None of the numbers in this table were measured. They are the electron affinity and mean nearest-neighbour distance of 18 films that contain sulfur, computed with PBEsol in CP2K.

```
crystal            crystal structure                     film  electron affinity (eV)  mean nearest-neighbour distance (Å)
CsCSN(100)                      Pnma                    8.2 Å                   1.251                                 1.80
BaSnS2(010)                        –  12 Å, Ba at the surface                   2.082                                 2.73
RbYS2(11-20)                    R-3m                    4.1 Å                   2.212                                 2.77
SrS(001)                           –  15 Å, Sr at the surface                   2.341                                 2.97
BaSrSn2S4(010)                     –  12 Å, Sr at the surface                   2.494                                 2.71
Li2Cu4S3(001)                      –   8 Å, Li at the surface                   2.759                                 2.33
PbS(001)                   rock salt                   12.0 Å                   3.315                                 2.78
BaSn2PbS4(010)                     –  12 Å, Pb at the surface                   3.319                                 2.69
Sr3Pb2S5(001)                      –  15 Å, Pb at the surface                   3.338                                 2.89
Pb2SeS(100)                   Pmn2_1                    8.6 Å                   3.495                                 2.82
SnPbSeS(11-20)                   R3m                    8.5 Å                   3.558                                 2.73
SnPbTeS(100)                    Pmmn                    8.7 Å                   3.853                                 2.78
Ge4SnTe2S3(11-20)                R3m                    6.0 Å                   4.068                                 2.52
Cu4Au2S3(001)                      –   8 Å, Au at the surface                   4.080                                 2.26
GeS2(110)                      I-42d                   11.8 Å                   4.356                                 2.20
Pb4TeSe2S(100)                  C2/m                   21.3 Å                   4.557                                 2.93
Rh2S3(0001)                     R-3c                   10.6 Å                   4.906                                 2.28
TiSnS4(110)                     Imma                    7.6 Å                   5.728                                 2.40
```

In this table, the mean nearest-neighbour distance and the electron affinity show no clear relation to each other.